# Table of change in volume per atom and distance to the site's neighbours for point defects in crystals that contain silicon

The following table holds calculated values of the change in volume per atom and distance to the site's neighbours for 13 point defects in crystals that contain silicon. The calculations were done with MACE-MPA-0 in MACE.

```
crystal    crystal structure                      defect  change in volume (%)  mean distance to neighbours (Å)
SiGeSn                 P-3m1                       25% P                  -0.2                           2.4458
TiSiGe                  Fdd2                    12.5% Zr                   1.8                           2.7995
Si                   diamond  Li-doped, cell of 32 atoms                   0.3                           2.3695
Si3Ge4Sn                Pmm2                      25% As                   0.4                           2.5846
Si4GeC3                P-43m   P-doped, cell of 32 atoms                  -1.8                           2.1934
Co3NiSi8                Pmmm  Zn-doped, cell of 24 atoms                   2.4                           2.4674
Zr2HfSiO8                I-4  Ga-doped, cell of 48 atoms                   2.2                           1.8695
Si5GeSnC5               P3m1                       20% B                   1.0                           2.2251
VNiSi           half-Heusler                      25% Fe                  -1.1                           2.3330
NiIrSi2                 Pmm2                    8.33% Sn                   3.4                           2.5127
Si11Ge                  P3m1  Sb-doped, cell of 48 atoms                   0.8                           2.5732
ZrTiSi2               Pmc2_1  As-doped, cell of 32 atoms                   0.4                           2.6885
Ti6AlSiC4              P-6m2   B-doped, cell of 48 atoms                   0.7                           2.1907
```

No clear tendency is found when the distance to the site's neighbours is compared with the change in volume per atom in this set. The mean distance to the site's neighbours is 2.2031 Å among the 3 crystals that contain carbon and 2.4644 Å among the others.